The table lists the band gaps of 10 crystals that contain zinc, calculated with LDA in GPAW. The crystal structures had been relaxed with PBEsol before these calculations. The mean atomic mass was not a result of the calculations. It followed directly from the formula.

```
crystal      structure  mean atomic mass (u)  band gap (eV)
MgZnO2            R-3m                    30           2.60
Zn2GaAgO4         P2/m                    47           0.68
MgZnSeS            R3m                    50           1.76
Mg3ZnSe4         Pm-3m                    57           0.00
Zn6Cd2Se3S5       P3m1                    63           0.64
Rb4ZnP2           R-3m                    67           0.44
Mn2ZnSe4        spinel                    70           0.00
ZnSe         NiAs type                    72           0.00
MgZnHg2S4         Pmm2                    77           0.48
ZnAg2Sn        Heusler                   100           0.00
```

A larger band gap generally went together with a lower mean atomic mass. MgZnHg2S4 was an exception when compared with Mg3ZnSe4. Its band gap was larger, 0.48 eV against 0.00 eV, and yet its mean atomic mass was higher, 77 u against 57 u.